## Computed mean nearest-neighbour distance and density across crystals of space group I4_1md

Listed are 15 crystals of space group I4_1md together with their mean nearest-neighbour distance and density. The numbers come from calculations with PET-OMat-S, run in UPET. The mean atomic mass column is derived from the formula and is not a computed property.

```
crystal,mean nearest-neighbour distance (Å),mean atomic mass (u),density (g/cm³)
LaIrGe,2.6750,135,9.69
MnMoN,2.0380,55,8.20
HfSnO4,2.0924,60,7.88
ZrMoC,2.1138,66,7.42
SmAlGe,2.7050,83,6.32
TiMoSi,2.4530,57,5.82
TiSnO4,1.9866,38,5.46
SiGeO4,1.7977,27,5.13
NbCrO4,1.9685,35,5.06
YNbO4,2.0308,41,4.99
YAlGe,2.6710,63,4.94
SnSeS,2.6532,77,4.88
LaAlSi,2.7233,65,4.68
TiSiN,1.9641,30,4.35
CaMgH4,1.9945,11,1.47
```

At 2.7233 Å, LaAlSi tops the table in mean nearest-neighbour distance, while SiGeO4 sits at the bottom with 1.7977 Å. The mean nearest-neighbour distance mostly follows the mean atomic mass. Crystals whose mean atomic mass is higher generally show a larger mean nearest-neighbour distance. LaIrGe runs against this trend. Its mean atomic mass is higher than that of LaAlSi (135 u against 65 u), yet its mean nearest-neighbour distance is smaller (2.6750 Å against 2.7233 Å).